Here we look at 6 films with (11-20) faces that contain copper. Their density of states near the Fermi level and net spin moment per atom, given in the table, come from calculations with PBE carried out in GPAW 26.7.0. The crystal structures used here had been relaxed beforehand with another method, PBEsol.

| crystal | crystal structure | film | DOS within 0.2 eV of the Fermi level (states/eV per atom) | net moment per atom (μB) |
|---|---|---|---|---|
| Co3CuPd2(11-20) | – | 8 Å, Cu at the surface | 1.0 | 0.99 |
| CoCu(11-20) | WC type | 6.1 Å | 1.0 | 0.86 |
| Co2Cu3Ru(11-20) | – | 7 Å, Ru at the surface | 1.0 | 0.82 |
| CoCu2(11-20) | CdI2 type | 3.7 Å | 0.8 | 0.62 |
| Al2CoCu3(11-20) | R-3m | 5.8 Å | 0.7 | 0.18 |
| CoCuPt(11-20) | P3m1 | 5.3 Å | 1.0 | 0.71 |

The net spin moment per atom is largest for Co3CuPd2(11-20), at 0.99 μB, and smallest for Al2CoCu3(11-20), at 0.18 μB. If we order the crystals by net spin moment per atom, the density of states near the Fermi level mostly increases along the list, so a larger net spin moment per atom tends to come with a higher density of states near the Fermi level.